### Maximum gap near the Fermi level and maximum atomic spin moment of point defects in crystals that contain oxygen

We calculated the maximum gap near the Fermi level and maximum atomic spin moment of 13 point defects in crystals that contain oxygen with AM05, using Quantum ESPRESSO 7.5. The results are given in the table. Structural relaxation had been done with PBEsol before these calculations.

```json
[
  {"crystal": "AlGa3O6", "crystal structure": "R3", "defect": "Ga vacancy (site 2 of 3), cell of 39 atoms", "max. gap near the Fermi level (eV)": 3.135, "max. spin moment of an atom (μB)": 0.373},
  {"crystal": "Sr2ZrTiO6", "crystal structure": "I4/m", "defect": "16.7% N", "max. gap near the Fermi level (eV)": 1.532, "max. spin moment of an atom (μB)": 0.541},
  {"crystal": "Ba2MgB2O6", "crystal structure": "R-3m", "defect": "12.5% Si", "max. gap near the Fermi level (eV)": 2.210, "max. spin moment of an atom (μB)": 0.064},
  {"crystal": "ScAl2GaO6", "crystal structure": "R3", "defect": "Ge-doped, cell of 40 atoms", "max. gap near the Fermi level (eV)": 3.086, "max. spin moment of an atom (μB)": 0.189},
  {"crystal": "Ba5SrO6", "crystal structure": "C2/m", "defect": "Ba vacancy (site 1 of 3), cell of 23 atoms", "max. gap near the Fermi level (eV)": 2.730, "max. spin moment of an atom (μB)": 0.251},
  {"crystal": "Y2TaNbO8", "crystal structure": "C2", "defect": "Ba-doped, cell of 24 atoms", "max. gap near the Fermi level (eV)": 3.670, "max. spin moment of an atom (μB)": 0.144},
  {"crystal": "GeSnO4", "crystal structure": "Pmn2_1", "defect": "Sn vacancy, cell of 23 atoms", "max. gap near the Fermi level (eV)": 1.040, "max. spin moment of an atom (μB)": 0.575},
  {"crystal": "HfSnO4", "crystal structure": "Cmmm", "defect": "N-doped, cell of 24 atoms", "max. gap near the Fermi level (eV)": 1.340, "max. spin moment of an atom (μB)": 0.666},
  {"crystal": "Ba2SrTi3O9", "crystal structure": "Amm2", "defect": "11.1% N", "max. gap near the Fermi level (eV)": 1.101, "max. spin moment of an atom (μB)": 0.558},
  {"crystal": "Na3SbO3", "crystal structure": "I-43m", "defect": "Sb vacancy, cell of 27 atoms", "max. gap near the Fermi level (eV)": 2.516, "max. spin moment of an atom (μB)": 0.675},
  {"crystal": "TiO2", "crystal structure": "I4_1/amd", "defect": "10% V, +0.75% biaxial strain in the (001) plane", "max. gap near the Fermi level (eV)": 1.696, "max. spin moment of an atom (μB)": 0.604},
  {"crystal": "ZrHf3O8", "crystal structure": "Pmm2", "defect": "6.25% N", "max. gap near the Fermi level (eV)": 3.102, "max. spin moment of an atom (μB)": 0.492},
  {"crystal": "WO3", "crystal structure": "ReO3 type", "defect": "H interstitial, cell of 33 atoms", "max. gap near the Fermi level (eV)": 0.235, "max. spin moment of an atom (μB)": 0.748}
]
```

- The maximum gap near the Fermi level ranges from 0.235 eV for the H interstitial in WO3 to 3.670 eV for Ba-doped Y2TaNbO8.
- The maximum gap near the Fermi level tends to fall as the maximum atomic spin moment rises.
- For the Ga vacancy in AlGa3O6 and Ba2MgB2O6 with 12.5% Si the order is not as expected. The Ga vacancy in AlGa3O6 has a larger maximum atomic spin moment (0.373 μB against 0.064 μB) and a larger maximum gap near the Fermi level (3.135 eV against 2.210 eV).
- A second deviation occurs for the Sb vacancy in Na3SbO3 and Ba2SrTi3O9 with 11.1% N. Although the maximum atomic spin moment of the Sb vacancy in Na3SbO3 is larger (0.675 μB against 0.558 μB), its maximum gap near the Fermi level is larger (2.516 eV against 1.101 eV).